Crystals of space group P4/nmm and their product of resistivity and mean free path, volume per atom and basal-plane Drude plasma energy

This table covers product of resistivity and mean free path, volume per atom and basal-plane Drude plasma energy for 11 crystals of space group P4/nmm. The numbers come from calculations. They were run in the unnamed plane-wave code with r2SCAN.

| crystal | resistivity × mean free path (×10⁻¹⁶ Ω m²) | volume per atom (Å³) | basal-plane Drude plasma energy (eV) |
|---|---|---|---|
| NaMgGe | 19.1 | 23.634 | 4.5 |
| TaSiSb | 41.7 | 18.193 | 2.5 |
| TaAu | 9.2 | 17.522 | 5.2 |
| HfTiSi | 11.9 | 17.104 | 4.3 |
| TaW | 7.3 | 16.838 | 7.6 |
| TiNbCu | 7.9 | 15.440 | 5.8 |
| TiVGe | 13.6 | 14.951 | 4.3 |
| TiVSi | 11.1 | 14.255 | 4.4 |
| TaRuN | 11.3 | 11.942 | 6.0 |
| RuWN | 7.5 | 11.501 | 6.8 |
| RuMoN | 7.5 | 11.426 | 6.4 |

The product of resistivity and mean free path and the basal-plane Drude plasma energy tend to move in opposite directions. A larger product of resistivity and mean free path usually comes with a lower basal-plane Drude plasma energy. Not every pair fits. NaMgGe has the larger product of resistivity and mean free path, 19.1 ×10⁻¹⁶ Ω m² compared with 11.9 ×10⁻¹⁶ Ω m² for HfTiSi. Its basal-plane Drude plasma energy, 4.5 eV, is higher than the 4.3 eV of HfTiSi.

A further exception follows. For TaRuN, the product of resistivity and mean free path is 11.3 ×10⁻¹⁶ Ω m². For TaAu, it is 9.2 ×10⁻¹⁶ Ω m². So TaRuN has the larger product of resistivity and mean free path. But the basal-plane Drude plasma energy of TaRuN is higher, at 6.0 eV against 5.2 eV for TaAu. Among these crystals, TaW has the highest basal-plane Drude plasma energy. TaSiSb has the lowest one. Group the crystals by whether they contain silicon. The 3 that do average 3.7 eV in basal-plane Drude plasma energy. The others average 5.8 eV.